Here we have 17 crystals that contain oxygen. Their shear modulus, maximum zone-centre phonon frequency without LO shift, Poisson's ratio and longitudinal speed of sound were computed with PBE, using the unnamed code.

| crystal | structure | shear modulus (GPa) | max. phonon at Γ, no LO shift (cm⁻¹) | Poisson's ratio | longitudinal speed of sound (km/s) |
|---|---|---|---|---|---|
| Ti2CdGeO6 | R3 | 30.83 | 669 | 0.37 | 5.46 |
| SrAg4PbO4 | C2 | 10.93 | 471 | 0.36 | 2.67 |
| LiAgO | I4/mmm | 23.56 | 582 | 0.34 | 4.25 |
| MgZr4ZnO10 | Amm2 | 53.18 | 690 | 0.34 | 6.83 |
| In2O3 | R-3c | 59.31 | 565 | 0.33 | 5.74 |
| LaTi2AgO6 | P4/mmm | 79.73 | 715 | 0.31 | 6.90 |
| AlInO3 | R32 | 83.65 | 649 | 0.30 | 7.18 |
| ScAlGaBiO6 | R3 | 70.77 | 659 | 0.29 | 6.01 |
| BaSrPb2O6 | Cmmm | 50.66 | 553 | 0.29 | 4.70 |
| ReMoO6 | P4mm | 92.26 | 910 | 0.28 | 7.26 |
| Li2TiCoO4 | C2/m | 61.09 | 581 | 0.28 | 6.88 |
| ReO3 | ReO3 type | 127.75 | 682 | 0.28 | 7.56 |
| KBiO2 | R-3m | 36.89 | 383 | 0.27 | 4.24 |
| ScAlO3 | R3c | 98.44 | 678 | 0.27 | 8.84 |
| MgGeO3 | C2/m | 66.82 | 808 | 0.26 | 6.92 |
| SrCaZr2O6 | Cmmm | 89.28 | 735 | 0.25 | 7.37 |
| Sr2GaSbO6 | P4/mmm | 88.83 | 702 | 0.24 | 6.56 |

Looking at the maximum zone-centre phonon frequency without LO shift, ReMoO6 sits at the top with 910 cm⁻¹, while KBiO2 is at the bottom with 383 cm⁻¹. There is a clear tendency in the table for a higher longitudinal speed of sound to come with a higher maximum zone-centre phonon frequency without LO shift.

Look at AlInO3 and Sr2GaSbO6 to see that the rule is not strict: AlInO3 has a higher longitudinal speed of sound (7.18 km/s against 6.56 km/s), but a lower maximum zone-centre phonon frequency without LO shift (649 cm⁻¹ against 702 cm⁻¹). Likewise, when we compare ScAlO3 with MgGeO3, we see a higher longitudinal speed of sound for ScAlO3 (8.84 km/s vs. 6.92 km/s) together with a lower maximum zone-centre phonon frequency without LO shift (678 cm⁻¹ vs. 808 cm⁻¹). Li2TiCoO4 and MgGeO3 have nearly the same longitudinal speed of sound (6.88 km/s and 6.92 km/s), but clearly different maximum zone-centre phonon frequencies without LO shift: 581 cm⁻¹ against 808 cm⁻¹.